Table of crystals of space group Imm2 with their minimum optical phonon frequency, effective hole mass, maximum zone-centre phonon frequency without LO shift and formation energy

Each row of the table belongs to one of 10 crystals of space group Imm2 and shows its minimum optical phonon frequency, effective hole mass, maximum zone-centre phonon frequency without LO shift and formation energy, as the unnamed code calculates them with r2SCAN.

| crystal | min. optical phonon at Γ (cm⁻¹) | hole mass (mₑ) | max. phonon at Γ, no LO shift (cm⁻¹) | formation energy (eV/atom) |
|---|---|---|---|---|
| CdHg2S3 | 22.96 | 0.124 | 283 | -0.424 |
| Mg2Zn2CdTe5 | 33.34 | 0.381 | 296 | -0.749 |
| In3As2P | 55.85 | 0.070 | 310 | -0.385 |
| GaIn4As2P3 | 47.23 | 0.125 | 334 | -0.385 |
| In5AsP4 | 51.42 | 0.151 | 335 | -0.377 |
| Mg2Zn2CdSe5 | 40.15 | 0.477 | 336 | -1.067 |
| Al5SbAs4 | 67.87 | 0.343 | 368 | -0.542 |
| Al3As2P | 104.10 | 0.301 | 422 | -0.669 |
| Al2GaB2As5 | 72.59 | 0.250 | 614 | -0.211 |
| YScAl2O6 | -70.61 | 1.178 | 777 | -3.549 |

The formation energy ranges from -3.549 eV/atom for YScAl2O6 to -0.211 eV/atom for Al2GaB2As5. When we move to crystals whose formation energy is higher, the effective hole mass mostly becomes smaller.

The tendency does not hold for Al2GaB2As5 and CdHg2S3. Although Al2GaB2As5 has a higher formation energy (-0.211 eV/atom against -0.424 eV/atom), its effective hole mass is larger than that of CdHg2S3 (0.250 mₑ against 0.124 mₑ). If we average over the 6 crystals that contain arsenic, we obtain a formation energy of -0.428 eV/atom. The remaining crystals give -1.447 eV/atom. A negative value among the phonon frequencies signals an imaginary frequency. It follows that this form of the structure is not stable.